This report covers 9 crystals of space group Cm. For each of them I calculated the minimum direct gap, formation energy and volume per atom with rVV10 in the unnamed code, and the table gives the values.

```
crystal	minimum direct gap (eV)	formation energy (eV/atom)	volume per atom (Å³)
AlBN2	1.29	-0.8421	8.5
GaB2PN2	1.63	-0.3825	13.8
SnPbO2	1.50	-1.2698	19.1
Mo5Te2Se8	1.22	-0.5025	22.5
Zr2Hf3SeS9	0.86	-1.6575	23.2
ZrSeS	0.71	-1.5091	24.6
Zr3HfSe12	0.42	-1.0090	24.7
Sn4Se7S	0.41	-0.3230	26.6
Ge3Sn3Te3SeS2	0.52	-0.3221	28.4
```

As far as I can see, the minimum direct gap tends to run against the volume per atom: where the volume per atom is larger, the minimum direct gap is usually smaller. The trend does not hold for GaB2PN2 and AlBN2. Although the volume per atom of GaB2PN2 is larger (13.8 Å³ compared with 8.5 Å³), its minimum direct gap of 1.63 eV is larger than the 1.29 eV of AlBN2. I split the table: the mean minimum direct gap is 0.69 eV for the 6 crystals that contain selenium and 1.47 eV for the remaining ones.